Poisson's ratio and lattice parameter a for a set of crystals of space group P3m1 that contain sulfur

For 7 crystals of space group P3m1 that contain sulfur, the Poisson's ratio and lattice parameter a were calculated with SevenNet-l3i5 using SevenNet, and the results are collected in the table below.

```
crystal,Poisson's ratio,a (Å)
CdHgTeS,0.3709,4.4710
Hg2SeS,0.3751,4.3395
Cd2SeS,0.3639,4.2928
Mg4MnS5,0.3559,4.0277
Mg2Zn2SeS3,0.3415,3.9926
Zn2SeS,0.3256,3.9528
Be2Hg2SeS3,0.3410,3.8611
```

Among these crystals, the Poisson's ratio is highest for Hg2SeS (0.3751) and lowest for Zn2SeS (0.3256). Crystals with a larger lattice parameter a tend to have a higher Poisson's ratio as well, although the relation is not strict.

The tendency does not hold for CdHgTeS and Hg2SeS. The lattice parameter a is 4.4710 Å for CdHgTeS and 4.3395 Å for Hg2SeS, but the Poisson's ratio of CdHgTeS, 0.3709, is lower than the 0.3751 of Hg2SeS. In the sequence Zn2SeS 0.3256, Cd2SeS 0.3639, Hg2SeS 0.3751, where only one element changes down a group, each step brings a rise in the Poisson's ratio. Averaged over the 3 crystals that contain mercury, the Poisson's ratio is 0.3623. For the others, the mean is 0.3467.